This table collects calculated minimum direct gaps for 9 crystals that contain sodium. The calculations were carried out in FLEUR with PW91. Before these calculations, the structures were relaxed using a different method, PBEsol. Unlike the other columns, the mean atomic mass comes straight from the formula rather than from the calculations.

```
crystal     structure  minimum direct gap (eV)  mean atomic mass (u)
NaI         rock salt                     3.75                 74.95
NaLiCu2Se2       P4mm                     0.37                 52.49
Na2NbBiO6         R-3                     1.59                 44.39
NaLaTi2O6       I-42m                     2.14                 35.36
NaLaTi2O6      P4/mmm                     2.19                 35.36
NaSbF6          Fm-3m                     5.09                 32.34
NaLiNb2O6          R3                     3.21                 31.17
NaCl        rock salt                     5.18                 29.22
NaLi2F3          Immm                     7.65                 15.64
```

The data suggest that the minimum direct gap tends to decrease as the mean atomic mass increases, even if not every crystal follows this. One exception concerns NaI and NaLaTi2O6 (I-42m). The mean atomic mass is higher for NaI (74.95 u) than for NaLaTi2O6 (I-42m) (35.36 u), while the minimum direct gap of NaI, at 3.75 eV, is larger than that of NaLaTi2O6 (I-42m), at 2.14 eV. Taking the 4 crystals that contain oxygen on their own gives a mean minimum direct gap of 2.28 eV, while the rest of the table averages 4.41 eV.

Calculations of this kind do not show whether all of these crystals can actually be made, and some of them exist only on paper.